## Formation energy, transverse speed of sound, minimum optical phonon frequency and density for a set of crystals that contain oxygen

For 7 crystals that contain oxygen, the table shows the formation energy, transverse speed of sound, minimum optical phonon frequency and density. These were obtained from PBE+D3(BJ) calculations in VASP 6.6.1.

```
crystal    structure  formation energy (eV/atom)  transverse speed of sound (km/s)  min. optical phonon at Γ (cm⁻¹)  density (g/cm³)
YAlO3           P3m1                       -3.09                             2.977                              137            4.520
Li2MgO2        P-3m1                       -2.33                             5.752                              315            2.805
YBiS2O        P4/nmm                       -1.85                             2.319                               31            5.964
ZnO         wurtzite                       -1.45                             2.654                               92            5.568
ZnO         P4_2/mnm                       -1.41                             2.423                               37            5.320
ZnCd2SnO4       Amm2                       -1.07                             1.777                               47            7.078
CuSnO2          I4mm                       -0.88                             1.990                              159            5.669
```

Crystals with a higher density mostly have a lower transverse speed of sound. There are exceptions. YBiS2O does not fit the pattern when set beside CuSnO2. Its density is higher (5.964 g/cm³ against 5.669 g/cm³). Its transverse speed of sound is higher (2.319 km/s against 1.990 km/s). The transverse speed of sound ranges from 1.777 km/s for ZnCd2SnO4 to 5.752 km/s for Li2MgO2.